Overview of elastic constant C11, mean nearest-neighbour distance, Poisson's ratio and maximum zone-centre phonon frequency without LO shift for crystals of space group P3m1

Here we collect 11 crystals of space group P3m1 and their elastic constant C11, mean nearest-neighbour distance, Poisson's ratio and maximum zone-centre phonon frequency without LO shift. Every value was calculated with MACE-MPA-0, using MACE.

| crystal | C11 (GPa) | mean nearest-neighbour distance (Å) | Poisson's ratio | max. phonon at Γ, no LO shift (cm⁻¹) |
|---|---|---|---|---|
| MnWAsP | 242.5 | 2.3593 | 0.2563 | 351.7 |
| Al3SbAs2 | 111.2 | 2.5021 | 0.3097 | 347.2 |
| Si4Ge2PbC3 | 201.4 | 2.1464 | 0.3153 | 795.9 |
| Al4B4Sb5As3 | 107.1 | 2.3403 | 0.3175 | 499.9 |
| FeCoPd | 251.7 | 2.5124 | 0.3214 | 239.7 |
| Ga6As3P2N | 108.6 | 2.3185 | 0.3241 | 527.8 |
| BeCdSeS | 72.3 | 2.3053 | 0.3253 | 516.6 |
| Mg2ZnCdO4 | 148.7 | 2.0122 | 0.3515 | 567.0 |
| LaYSe3 | 77.6 | 2.9258 | 0.3897 | 186.1 |
| Zn2SeO | 88.7 | 2.1540 | 0.3932 | 489.1 |
| NbMoN | 364.2 | 2.1275 | 0.4404 | 495.4 |

On the whole, the maximum zone-centre phonon frequency without LO shift and the mean nearest-neighbour distance move in opposite directions: a higher maximum zone-centre phonon frequency without LO shift tends to come with a smaller mean nearest-neighbour distance. Ga6As3P2N and NbMoN go the other way. Although the maximum zone-centre phonon frequency without LO shift of Ga6As3P2N (527.8 cm⁻¹) is higher than that of NbMoN (495.4 cm⁻¹), the mean nearest-neighbour distance of Ga6As3P2N (2.3185 Å) is larger than that of NbMoN (2.1275 Å). The mean nearest-neighbour distance ranges from 2.0122 Å for Mg2ZnCdO4 up to 2.9258 Å for LaYSe3.